Distance to the site's neighbours and change in volume per atom of point defects in crystals that contain potassium

Calculated values of the distance to the site's neighbours and change in volume per atom for 11 point defects in crystals that contain potassium are summarized below. The calculations used PBE as implemented in VASP.

\begin{tabular}{lrrrr}
\hline
crystal & crystal structure & defect & mean distance to neighbours (Å) & change in volume (\%) \\
\hline
RbKCl2 & P4/mmm & 25\% Sr & 3.482 & 8.3 \\
K5BrCl4 & R-3m & 6.67\% Sr & 2.974 & 2.6 \\
KO3 & I4/mcm & Rb-doped, cell of 32 atoms & 3.003 & 2.2 \\
KMnP & P4/nmm & 25\% Rb, −1.5\% biaxial strain in the (001) plane & 3.389 & 2.2 \\
KNaTa2O6 & P4/mmm & Nb-doped, cell of 30 atoms & 2.005 & 0.2 \\
CsKPtBr3Cl3 & R3m & Na-doped, cell of 36 atoms & 3.809 & 0.1 \\
KIr4O8 & I4/m & 12.5\% F & 2.293 & 0.0 \\
KAuC2N2 & R-3 & Ba-doped, cell of 36 atoms & 2.825 & -0.6 \\
K2TaNbO6 & R3m & Ti-doped, cell of 40 atoms & 2.034 & -0.6 \\
K2Sn2O3 & R-3m & Sb-doped, cell of 28 atoms & 2.014 & -1.9 \\
KNiF3 & cubic perovskite & 16.7\% O & 1.771 & -2.5 \\
\hline
\end{tabular}

Of all entries, RbKCl2 with 25% Sr shows the largest change in volume per atom and KNiF3 with 16.7% O the smallest, at 8.3 % and −2.5 % respectively. As a rule, though not without exceptions, the crystals with the larger distances to the site's neighbours also show the larger changes in volume per atom. Compared with K5BrCl4 with 6.67% Sr, Na-doped CsKPtBr3Cl3 has a larger distance to the site's neighbours (3.809 Å versus 2.974 Å) but a change in volume per atom that is smaller (0.1 % versus 2.6 %), contrary to the general tendency. One more departure from the trend concerns Ba-doped KAuC2N2 and Nb-doped KNaTa2O6, where the crystal with the larger distance to the site's neighbours, Ba-doped KAuC2N2 at 2.825 Å against 2.005 Å, does not have the expected change in volume per atom: its value of −0.6 % is smaller than the 0.2 % found for Nb-doped KNaTa2O6. A mean change in volume per atom of 3.7 % is found for the 3 crystals that contain chlorine, compared with −0.1 % for the rest.